# Table of mean nearest-neighbour distance and bulk modulus for crystals that contain gallium

Below are the mean nearest-neighbour distance and bulk modulus of 18 crystals that contain gallium, all computed with PET-OMat-S+D3(BJ) using UPET 0.3.1.

```
crystal              mean nearest-neighbour distance (Å)  bulk modulus (GPa)
GaB3P2N2 (Imm2)                                    1.703                  56
AlGaInB3P3N3 (P3)                                  1.787                 152
AlGaInN3 (Cm)                                      1.950                 163
Ga3BSbAs3 (Cm)                                     2.309                  70
Y6ScGaN8 (C2/m)                                    2.342                 166
Al3GaIn2P6 (Cm)                                    2.382                  78
Ga4B2Sb3As3 (P3m1)                                 2.387                  64
Al3Ga2InSe4S2 (Cm)                                 2.417                  30
GaIn3SeS3 (Pm)                                     2.487                  30
Ga4TeSe3 (P3m1)                                    2.491                  30
GaIn3S4 (P3m1)                                     2.492                  30
Ga2In4As3P3 (Cm)                                   2.492                  62
AlGaSbAs (Pm)                                      2.511                  58
AlGa3Te2Se2 (P3m1)                                 2.521                  28
Ga4In2Sb3As3 (P3m1)                                2.549                  54
GaInSe2 (C2/m)                                     2.583                  25
GaAgBr4 (C2/m)                                     2.589                  21
GaIn4Sb3As2 (Cm)                                   2.636                  47
```

GaIn4Sb3As2 tops the table in mean nearest-neighbour distance with 2.636 Å, while GaB3P2N2 is at the bottom with 1.703 Å. Crystals with a higher bulk modulus mostly have a smaller mean nearest-neighbour distance. Compare Al3GaIn2P6 and GaB3P2N2: the bulk modulus of Al3GaIn2P6 is higher (78 GPa against 56 GPa), but its mean nearest-neighbour distance is larger (2.382 Å against 1.703 Å). Similar bulk modulus does not mean similar mean nearest-neighbour distance: AlGaInN3 and Y6ScGaN8 have 163 GPa and 166 GPa, but 1.950 Å and 2.342 Å.